# Calculated Poisson's ratio, heat capacity at 300 K and formation energy of crystals of the CsCl type

The following table summarises calculated Poisson's ratio, heat capacity at 300 K and formation energy for 7 crystals of the CsCl type, obtained with PBEsol in VASP.

| crystal | Poisson's ratio | isobaric heat capacity at 300 K (J/(K·mol of atoms)) | formation energy (eV/atom) |
|---|---|---|---|
| TlHg | 0.4684 | 27.29 | −0.018 |
| YHg | 0.3300 | 25.73 | −0.615 |
| CaPd | 0.3503 | 25.04 | −0.607 |
| NbV | 0.4486 | 25.01 | 0.052 |
| YAl | 0.2590 | 23.97 | −0.437 |
| ZrRu | 0.3130 | 23.97 | −0.639 |
| MgRh | 0.2888 | 23.57 | −0.385 |

Sorting the crystals by heat capacity at 300 K reveals a general tendency for the Poisson's ratio to be higher where the heat capacity at 300 K is higher. The trend does not hold for every pair. For YHg the heat capacity at 300 K is 25.73 J/(K·mol of atoms), higher than the 25.01 J/(K·mol of atoms) of NbV, but the Poisson's ratio of YHg is 0.3300, which is lower than the 0.4486 found for NbV.